Calculations with PBEsol in VASP 6.6.1 supply the distance to the site's neighbours, maximum gap near the Fermi level, change in volume per atom and substitution energy of 9 point defects in crystals that contain phosphorus, which the following table sets side by side.

<table>
<tr><th>crystal</th><th>crystal structure</th><th>defect</th><th>mean distance to neighbours (Å)</th><th>max. gap near the Fermi level (eV)</th><th>change in volume (%)</th><th>substitution energy (eV)</th></tr>
<tr><td>AlGa2AsP2</td><td>P3m1</td><td>Se-doped, cell of 24 atoms</td><td>2.53</td><td>1.3</td><td>0.92</td><td>0.24</td></tr>
<tr><td>PtP2</td><td>Pa-3</td><td>As-doped, cell of 48 atoms</td><td>2.40</td><td>1.1</td><td>0.48</td><td>0.51</td></tr>
<tr><td>AlGaAsP</td><td>P3m1</td><td>In-doped, cell of 32 atoms</td><td>2.54</td><td>1.0</td><td>1.45</td><td>0.55</td></tr>
<tr><td>SrCdPI</td><td>Pmm2</td><td>Hg-doped, cell of 32 atoms</td><td>2.42</td><td>1.0</td><td>0.43</td><td>0.04</td></tr>
<tr><td>K4HgP2</td><td>R-3m</td><td>Rb-doped, cell of 28 atoms</td><td>3.66</td><td>1.0</td><td>0.79</td><td>0.06</td></tr>
<tr><td>SrZn2P2</td><td>P-3m1</td><td>Cu-doped, cell of 30 atoms</td><td>2.41</td><td>0.6</td><td>-0.89</td><td>0.66</td></tr>
<tr><td>Ga3InP4</td><td>R3m</td><td>Si-doped, +3% biaxial strain in the (0001) plane, cell of 32 atoms</td><td>2.34</td><td>0.5</td><td>-0.86</td><td>1.07</td></tr>
<tr><td>Al2InP3</td><td>P3m1</td><td>Pb-doped, −2.4% biaxial strain in the (0001) plane, cell of 24 atoms</td><td>2.62</td><td>0.3</td><td>1.34</td><td>1.63</td></tr>
<tr><td>AlB2AsP2</td><td>Imm2</td><td>Si-doped, cell of 30 atoms</td><td>2.29</td><td>0.2</td><td>-0.97</td><td>0.90</td></tr>
</table>

The substitution energy ranges from 0.04 eV for Hg-doped SrCdPI up to 1.63 eV for Pb-doped Al2InP3. Crystals with a higher substitution energy mostly have a smaller maximum gap near the Fermi level. Compare Se-doped AlGa2AsP2 with Hg-doped SrCdPI. The substitution energy is higher for Se-doped AlGa2AsP2, 0.24 eV against 0.04 eV, and still the maximum gap near the Fermi level of Se-doped AlGa2AsP2 is larger: 1.3 eV against 1.0 eV. As-doped PtP2 likewise defies the tendency when set against Rb-doped K4HgP2. Its substitution energy reaches 0.51 eV, while Rb-doped K4HgP2 stops at 0.06 eV. Yet the maximum gap near the Fermi level of As-doped PtP2, 1.1 eV, is larger than that of Rb-doped K4HgP2, 1.0 eV.

The defect energies apply to neutral defects and count atoms as exchanged with the pure elements.